Below are calculated values of the density of states near the Fermi level, maximum shift of a host atom, outward shift of the neighbours and defect formation energy for 12 point defects in crystals that contain germanium, obtained with r2SCAN in VASP 6.6.1.

| crystal | crystal structure | defect | DOS within 0.4 eV of the Fermi level (states/eV per atom) | max. shift of a host atom (Å) | mean outward shift of neighbours (Å) | defect formation energy (eV) |
|---|---|---|---|---|---|---|
| Ge3C | P6_3mc | Ge-on-C antisite, cell of 32 atoms | 0.1 | 0.37 | 0.255 | −2.234 |
| Si4GeC3 | Amm2 | Si vacancy (next to 3 C), cell of 31 atoms | 0.1 | 1.82 | 0.079 | −0.519 |
| PdPt7Si7Ge | Pm | Ge-on-Pt antisite (site 3 of 5), cell of 32 atoms | 0.3 | 0.30 | 0.059 | 3.384 |
| Ti2SiGe | Pmmm | Ge-on-Si antisite, cell of 32 atoms | 0.6 | 0.08 | 0.031 | −0.002 |
| Pt8Si3Ge | C2/m | Ge-on-Pt antisite (next to 2 Ge, 6 Pt and 2 Si), cell of 24 atoms | 0.3 | 0.11 | 0.017 | 2.631 |
| Ti4AlGeC2 | P-6m2 | Al vacancy, cell of 31 atoms | 0.5 | 0.03 | 0.007 | 3.148 |
| YTiGe | P4/nmm | Ti vacancy, cell of 23 atoms | 1.0 | 0.11 | −0.027 | 2.328 |
| Pt4SiGe | Cmmm | Si-on-Ge antisite, cell of 24 atoms | 0.3 | 0.05 | −0.045 | −1.040 |
| Si3Ge | R-3m | Si-on-Ge antisite, cell of 32 atoms | 0.4 | 0.10 | −0.080 | 2.947 |
| Si5GeC4 | Cm | C vacancy (site 4 of 4), cell of 29 atoms | 0.0 | 1.33 | −0.215 | 1.352 |
| Si4GeC | Imm2 | C-on-Si antisite (next to 1 C), cell of 30 atoms | 0.0 | 0.31 | −0.311 | 1.553 |
| Ge | Ia-3 | Ge vacancy, cell of 31 atoms | 0.2 | 1.18 | −0.406 | 1.492 |

On the whole, crystals with a higher density of states near the Fermi level tend to have a smaller maximum shift of a host atom, although the trend is not without exceptions. The Ti vacancy in YTiGe and the Si-on-Ge antisite in Pt4SiGe go against this tendency: with a density of states near the Fermi level of 1.0 states/eV per atom, the Ti vacancy in YTiGe exceeds the Si-on-Ge antisite in Pt4SiGe (0.3 states/eV per atom) in this respect, yet its maximum shift of a host atom, 0.11 Å, is larger than that of the Si-on-Ge antisite in Pt4SiGe, 0.05 Å. The defects are neutral, and their energies are for atoms exchanged with the pure elements.